## Shear modulus, bulk modulus, lattice parameter c and volume per atom across crystals of space group Fmm2 that contain gallium

The table lists shear modulus, bulk modulus, lattice parameter c and volume per atom for 9 crystals of space group Fmm2 that contain gallium, calculated with PET-OMAD-S in UPET.

```
crystal        shear modulus (GPa)  bulk modulus (GPa)   c (Å)  volume per atom (Å³)
Ga2In2AsN3                      53               117.1  10.005                 15.80
ZrHf3Ga2                        56               109.4   9.312                 19.27
Zr3HfGa2                        52               103.3   9.426                 19.56
Ga2In2As3N                      36                73.2  11.132                 21.74
Al2Ga2SbAs3                     35                60.7  11.555                 24.23
Al3GaSb2As2                     32                56.7  11.841                 25.83
Al2GaInSb2As2                   28                54.3  11.998                 27.04
Al2Ga2Sb3As                     30                54.0  12.009                 27.20
GaInAg2Te4                      18                45.4  12.775                 31.58
```

- Where the shear modulus is higher, the lattice parameter c is mostly smaller.
- Ga2In2AsN3 departs from this. Its shear modulus is higher than that of Zr3HfGa2 (53 GPa against 52 GPa), yet its lattice parameter c is larger (10.005 Å against 9.426 Å).
- Of the crystals listed, 4 contain antimony. Their mean lattice parameter c is 11.851 Å, compared with 10.530 Å for the others.